# The maximum zone-centre phonon frequency without LO shift, effective electron mass and effective hole mass of crystals that contain sulfur

The table below lists the maximum zone-centre phonon frequency without LO shift, effective electron mass and effective hole mass of 9 crystals that contain sulfur, which we calculate with optB88-vdW in CP2K 2026.2.

| crystal | max. phonon at Γ, no LO shift (cm⁻¹) | electron mass (mₑ) | hole mass (mₑ) |
|---|---|---|---|
| GaInS2 (P-6m2) | 318 | 0.14 | 0.3 |
| GeS (Pnma) | 311 | 0.32 | 0.5 |
| LiGaS2 (I-42d) | 394 | 0.34 | 0.6 |
| WS2 (P6_3/mmc) | 426 | 0.57 | 0.7 |
| HfS2 (CdI2 type) | 329 | 0.61 | 0.8 |
| HfTiS4 (P-3m1) | 351 | 0.78 | 0.6 |
| Ge3PbSe2S2 (Imm2) | 243 | 0.84 | 0.2 |
| BaTiS3 (P3m1) | 397 | 0.96 | 1.0 |
| LaTlS2 (R-3m) | 240 | 1.10 | 0.4 |

The maximum zone-centre phonon frequency without LO shift ranges from 240 cm⁻¹ for LaTlS2 to 426 cm⁻¹ for WS2. Crystals with a higher maximum zone-centre phonon frequency without LO shift tend to have a larger effective hole mass as well, though the relation is not strict.

An exception is LiGaS2: its maximum zone-centre phonon frequency without LO shift of 394 cm⁻¹ is higher than that of HfS2 (329 cm⁻¹), while its effective hole mass of 0.6 mₑ is smaller than that of HfS2 (0.8 mₑ). LiGaS2 and BaTiS3 have nearly the same maximum zone-centre phonon frequency without LO shift, 394 cm⁻¹ and 397 cm⁻¹, but their effective hole mass differs clearly: 0.6 mₑ against 1.0 mₑ.